Crystals of space group P6_3mc: band gaps

Listed below are 10 crystals of space group P6_3mc together with their band gaps. The values come from rSCAN calculations performed in VASP 6.6.1. Structural relaxation was carried out beforehand with PBEsol, and the resulting structures were used without further change. The mean atomic mass is not a calculated result but follows directly from the chemical formula.

| crystal | band gap (eV) | mean atomic mass (u) |
|---|---|---|
| TaSiC2 | 0.0 | 58.3 |
| MnFe4W | 0.0 | 77.0 |
| TaMnFe4 | 0.0 | 76.5 |
| NbSiC2 | 0.0 | 36.3 |
| GeSn3C2 | 0.0 | 75.5 |
| GaInN2 | 0.6 | 53.1 |
| Mg2Pd3O8 | 1.1 | 38.1 |
| Mg2Pt3O8 | 1.5 | 58.6 |
| Al2GaN3 | 3.8 | 27.6 |
| SiGeO4 | 4.7 | 27.5 |

The 3 crystals that contain oxygen have a mean band gap of 2.4 eV, compared with 0.6 eV for the others. There is a general tendency for the band gap to decrease as the mean atomic mass increases, with some departures from it. Mg2Pt3O8 and NbSiC2 run counter to this tendency. Mg2Pt3O8 has the higher mean atomic mass of the two, 58.6 u against 36.3 u, but a larger band gap, 1.5 eV against 0.0 eV.